Computed density and mean nearest-neighbour distance in crystals that contain nitrogen

Here we consider 11 crystals that contain nitrogen and report their density and mean nearest-neighbour distance, which were calculated at the mBEEF level with VASP.

\begin{tabular}{lrr}
\hline
crystal & density (g/cm³) & mean nearest-neighbour distance (Å) \\
\hline
NbN (WC type) & 8.3 & 2.219 \\
WN (WC type) & 16.4 & 2.180 \\
ZrTaN (P4/nmm) & 11.2 & 2.148 \\
Zr2TiNbN2 (Amm2) & 6.8 & 2.141 \\
Ta2CrRuN2 (P4mm) & 13.3 & 2.096 \\
TiTaN (P4/nmm) & 10.8 & 2.090 \\
Al2In4PN5 (P3m1) & 5.6 & 2.087 \\
Al4SeCN2 (I-42m) & 3.6 & 1.991 \\
In3BN4 (P-43m) & 6.8 & 1.836 \\
MoN2 (P6\_3/mmc) & 7.3 & 1.618 \\
LiN3 (C2/m) & 1.9 & 1.434 \\
\hline
\end{tabular}

The mean nearest-neighbour distance ranges from 1.434 Å for LiN3 to 2.219 Å for NbN. A larger mean nearest-neighbour distance generally goes along with a higher density in this set.

Among the departures from this tendency is NbN. Its mean nearest-neighbour distance of 2.219 Å exceeds the 2.096 Å of Ta2CrRuN2, whereas its density (8.3 g/cm³) is lower than the 13.3 g/cm³ found for Ta2CrRuN2. A second exception concerns Al2In4PN5 and MoN2. Although Al2In4PN5 has the larger mean nearest-neighbour distance (2.087 Å against 1.618 Å), its density is lower than that of MoN2 (5.6 g/cm³ against 7.3 g/cm³). Consider Ta2CrRuN2 and Al2In4PN5: their mean nearest-neighbour distances nearly coincide (2.096 Å and 2.087 Å), whereas the density is 13.3 g/cm³ for the former and 5.6 g/cm³ for the latter.